The following 18 point defects in crystals that contain nitrogen are listed with their gap between filled and empty levels, outward shift of the neighbours and defect formation energy, as calculated in VASP with r2SCAN.

| crystal | crystal structure | defect | gap between filled and empty levels (eV) | mean outward shift of neighbours (Å) | defect formation energy (eV) |
|---|---|---|---|---|---|
| Ga5In3N8 | P3m1 | Ga vacancy (site 1 of 5), cell of 47 atoms | 0.071 | 0.3 | 6.893 |
| SiGeSnN4 | Pm | Si-on-Ge antisite (site 2 of 2), cell of 28 atoms | 2.227 | -0.1 | -2.501 |
| Si3N4 | P6_3/m | N vacancy (site 1 of 2), cell of 27 atoms | 0.000 | -0.1 | 6.378 |
| ScGaN2 | Imma | N vacancy (next to 3 Ga and 3 Sc), cell of 31 atoms | 0.000 | 0.0 | 2.804 |
| MgSnN2 | R3m | N vacancy (next to 1 Mg and 3 Sn), cell of 27 atoms | 0.000 | 0.0 | 2.061 |
| Zr3N4 | I-43d | Zr vacancy, cell of 27 atoms | 0.266 | 0.4 | 12.002 |
| AlIn2N3 | P3m1 | Al-on-In antisite (site 1 of 2), cell of 24 atoms | 0.867 | -0.2 | -3.085 |
| YScInN3 | P3m1 | In vacancy, cell of 23 atoms | 0.000 | 0.1 | 5.763 |
| Al3Ga2InN6 | Cm | Ga vacancy (site 1 of 2), cell of 23 atoms | 0.242 | 0.2 | 7.107 |
| Al2Ga2InN5 | R3m | N vacancy (next to 4 Al), cell of 29 atoms | 0.000 | 0.1 | 5.956 |
| Si2GeN4 | P2_1/m | Ge vacancy, cell of 27 atoms | 0.396 | 0.1 | 9.196 |
| ScInN2 | Pmm2 | Sc-on-In antisite (site 1 of 3), cell of 24 atoms | 1.696 | 0.0 | -4.674 |
| Sc3AlGaN5 | I4mm | Ga vacancy, cell of 49 atoms | 0.000 | 0.2 | 4.116 |
| AlGaB4N6 | Cm | N vacancy (site 6 of 6), cell of 35 atoms | 0.198 | 0.0 | 5.361 |
| Al5InN6 | R3 | Al vacancy (site 1 of 3), cell of 23 atoms | 0.104 | 0.3 | 9.124 |
| BaC2S2N2 | C2/c | C vacancy, cell of 27 atoms | 1.829 | -0.2 | 1.937 |
| YSc5N6 | C2/m | N vacancy (next to 5 Sc and 1 Y), cell of 35 atoms | 0.000 | 0.1 | 3.883 |
| Si3Ge3N8 | P-6 | Si vacancy, cell of 27 atoms | 0.000 | 0.1 | 11.986 |

The highest defect formation energy belongs to the Zr vacancy in Zr3N4, at 12.002 eV. The lowest belongs to the Sc-on-In antisite in ScInN2, at -4.674 eV. Crystals with a larger outward shift of the neighbours mostly have a higher defect formation energy as well. Compare the N vacancy in YSc5N6 and the N vacancy in Si3N4: outward shift of the neighbours 0.1 Å against -0.1 Å, defect formation energy 3.883 eV against 6.378 eV. Here the larger outward shift of the neighbours comes with a defect formation energy that is lower.